This table records the density of states near the Fermi level, density and mean nearest-neighbour distance calculated for 7 crystals that contain titanium. CP2K was used with rev-vdW-DF2 throughout.

| crystal | structure | DOS within 0.2 eV of the Fermi level (states/eV per atom) | density (g/cm³) | mean nearest-neighbour distance (Å) |
|---|---|---|---|---|
| TiAl | P4/mmm | 0.903 | 3.856 | 2.81 |
| TiMoTe2S2 | P3m1 | 0.418 | 5.663 | 2.56 |
| Ti4NbN5 | R-3m | 0.409 | 6.018 | 2.13 |
| TiNi | P2_1/m | 0.670 | 6.510 | 2.52 |
| Zr2TiN3 | P-3m1 | 0.345 | 6.742 | 2.22 |
| TiTaSiGe | Pmmm | 0.471 | 8.593 | 2.60 |
| TiW2 | Fmmm | 1.000 | 14.439 | 2.73 |

The mean nearest-neighbour distance tended to follow the density of states near the Fermi level. Crystals whose density of states near the Fermi level was higher generally showed a larger mean nearest-neighbour distance. One counterexample was Ti4NbN5, whose density of states near the Fermi level of 0.409 states/eV per atom was higher than that of Zr2TiN3, at 0.345 states/eV per atom. Its mean nearest-neighbour distance, 2.13 Å, was nevertheless smaller than the 2.22 Å found for Zr2TiN3.